## Mean nearest-neighbour distance and birefringence of crystals that contain strontium

This table holds calculated mean nearest-neighbour distance and birefringence for 10 crystals that contain strontium. The method is PBEsol, the program VASP.

```
crystal       structure  mean nearest-neighbour distance (Å)  birefringence, extraordinary less ordinary index
NaSrCO3F          P-6m2                                 1.81                                             -0.13
SrMo2PbO8           I-4                                 1.91                                             -0.05
Sr3LiAsO6          R-3c                                 2.07                                             -0.04
Ba2SrZrTi2O9      P-3m1                                 2.14                                              0.00
BaSrF4             R-3m                                 2.53                                              0.00
BaSrZr2O6         Fm-3m                                 2.25                                              0.00
SrH2           fluorite                                 2.51                                              0.00
Sr2TaGaO6          I4/m                                 2.11                                              0.01
Sr2HfO4          I4/mmm                                 2.15                                              0.03
SrCl2            rutile                                 2.87                                              0.03
```

A larger mean nearest-neighbour distance tends to go with a higher birefringence. Exceptions exist. For BaSrF4, the mean nearest-neighbour distance is 2.53 Å and the birefringence 0.00, for Sr2HfO4 they are 2.15 Å and 0.03, so the mean nearest-neighbour distance of BaSrF4 is larger while its birefringence is lower. The tendency also fails for BaSrZr2O6 and Sr2TaGaO6: with 2.25 Å against 2.11 Å, BaSrZr2O6 has a larger mean nearest-neighbour distance, while its birefringence of 0.00 is lower than Sr2TaGaO6's 0.01. The mean nearest-neighbour distance is largest for SrCl2 and smallest for NaSrCO3F, at 2.87 Å and 1.81 Å.